# Values of substitution energy, maximum atomic spin moment and change in volume per atom calculated for point defects in crystals that contain sulfur

For 8 point defects in crystals that contain sulfur, the substitution energy, maximum atomic spin moment and change in volume per atom were calculated with PBE+D3(BJ). The calculations were performed with VASP, and the results are collected in the table.

```
crystal    crystal structure                      defect  substitution energy (eV)  max. spin moment of an atom (μB)  change in volume (%)
WMo3S8                  Pmm2  Fe-doped, cell of 24 atoms                       2.8                               1.8                  -0.6
Mo2SeS3                  R3m  Fe-doped, cell of 24 atoms                       2.8                               1.8                  -0.6
W3MoS8                  Pmm2  Fe-doped, cell of 24 atoms                       2.7                               1.7                  -0.5
VW2MoS8                 Pmm2  Fe-doped, cell of 24 atoms                       2.6                               1.3                  -1.3
SiS2                    Ibam   P-doped, cell of 36 atoms                       2.3                               0.3                  -0.4
NbMoSe2S2              P-6m2  Fe-doped, cell of 24 atoms                       1.9                               1.1                  -1.2
VMoS4                  P-6m2   P-doped, cell of 24 atoms                       1.8                               0.7                  -1.1
TiMoTe2S2              P-6m2   P-doped, cell of 24 atoms                       0.4                               0.2                  -1.7
```

Averaged over the 3 crystals that contain tungsten, the maximum atomic spin moment is 1.6 μB. For the other crystals, the average is 0.8 μB. In general, a higher substitution energy is accompanied by a larger maximum atomic spin moment. Counter to this tendency, the maximum atomic spin moment of P-doped SiS2 (0.3 μB) is smaller than that of Fe-doped NbMoSe2S2 (1.1 μB), even though the substitution energy of P-doped SiS2 is higher (2.3 eV vs 1.9 eV).

All defects were treated as neutral. Their energies are given for exchange of atoms with the pure elements.